The table below gives distance to the site's neighbours and change in volume per atom for 7 carbon-doped crystals. All values were obtained from r2SCAN+D3(BJ) calculations carried out in VASP.

| crystal | crystal structure | defect | mean distance to neighbours (Å) | change in volume (%) |
|---|---|---|---|---|
| GaSe | P6_3/mmc | C-doped, cell of 32 atoms | 2.1172 | -2.3 |
| WS2 | P6_3/mmc | C-doped, cell of 24 atoms | 2.0256 | -0.5 |
| PtPBr | P3m1 | C-doped, cell of 27 atoms | 2.0255 | -2.1 |
| Ga2AsN | P-4m2 | C-doped, cell of 32 atoms | 2.0232 | 0.1 |
| Al2PN | R3m | C-doped, cell of 28 atoms | 1.9981 | -0.2 |
| Ta2CuS4 | P3m1 | C-doped, cell of 28 atoms | 1.9219 | -0.9 |
| BN | wurtzite | C-doped, cell of 36 atoms | 1.5763 | 0.8 |

As a rule, though not without exceptions, the crystals with the larger distances to the site's neighbours show the smaller changes in volume per atom. C-doped Ga2AsN runs against this trend. Its distance to the site's neighbours is larger than that of C-doped Ta2CuS4 (2.0232 Å against 1.9219 Å), yet its change in volume per atom is larger (0.1 % against -0.9 %). Although the distance to the site's neighbours of C-doped PtPBr (2.0255 Å) is close to that of C-doped Ga2AsN (2.0232 Å), their changes in volume per atom differ clearly, at -2.1 % and 0.1 %.